This table contains 12 sheets that contain sulfur together with their work function, density of states near the Fermi level and mean nearest-neighbour distance, each calculated with PW91 as implemented in SIESTA 5.4.2.

```
crystal	work function (eV)	DOS within 0.2 eV of the Fermi level (states/eV per atom)	mean nearest-neighbour distance (Å)
ReWS4	4.50	0.5	2.4129
ZrTiTaS6	5.45	0.5	2.4810
ZrTiWS6	5.54	0.6	2.4592
VPtSe2S2	5.55	0.4	2.4601
ZrVSe2S2	5.71	0.5	2.5018
HfVSe2S2	5.71	0.5	2.4978
VSnSe2S2	5.74	0.5	2.5029
ZrTiMoS6	5.75	0.5	2.4661
TiMo2S6	5.80	0.3	2.4106
GePb3Se7S	5.96	0.4	2.7303
NbWS4	6.04	0.5	2.4427
HfWS4	6.15	0.5	2.4686
```

No clear relation between the work function and the mean nearest-neighbour distance is apparent in this table. Among the listed crystals, the mean nearest-neighbour distance is largest for GePb3Se7S (2.7303 Å) and smallest for TiMo2S6 (2.4106 Å).